## Calculated mean nearest-neighbour distance and maximum zone-centre phonon frequency without LO shift of crystals of space group P4/mmm

I run PBEsol calculations in VASP for 11 crystals of space group P4/mmm, and the table shows the resulting mean nearest-neighbour distance and maximum zone-centre phonon frequency without LO shift.

```
crystal    mean nearest-neighbour distance (Å)  max. phonon at Γ, no LO shift (cm⁻¹)
AlPb2SbO6                                2.087                                   769
SrTi2PbO6                                2.115                                   779
Li3Sb                                    2.931                                   373
BaPd2Sb2                                 2.868                                   189
TaAu                                     2.868                                   152
HfTiO4                                   2.112                                   702
Y2PCl3                                   2.655                                   260
La2TiRuO6                                2.091                                   783
MgPd                                     2.728                                   258
NiAgSi4                                  2.396                                   343
AlCoAg2                                  2.663                                   274
```

I see a tendency for the mean nearest-neighbour distance to be smaller in crystals whose maximum zone-centre phonon frequency without LO shift is higher. Against this tendency, Li3Sb has a higher maximum zone-centre phonon frequency without LO shift than Y2PCl3 (373 cm⁻¹ against 260 cm⁻¹) and yet a larger mean nearest-neighbour distance (2.931 Å against 2.655 Å). The maximum zone-centre phonon frequency without LO shift ranges from 152 cm⁻¹ for TaAu up to 783 cm⁻¹ for La2TiRuO6. Of the crystals in the table, 4 contain oxygen. Their mean maximum zone-centre phonon frequency without LO shift is 758 cm⁻¹, against 264 cm⁻¹ for the others.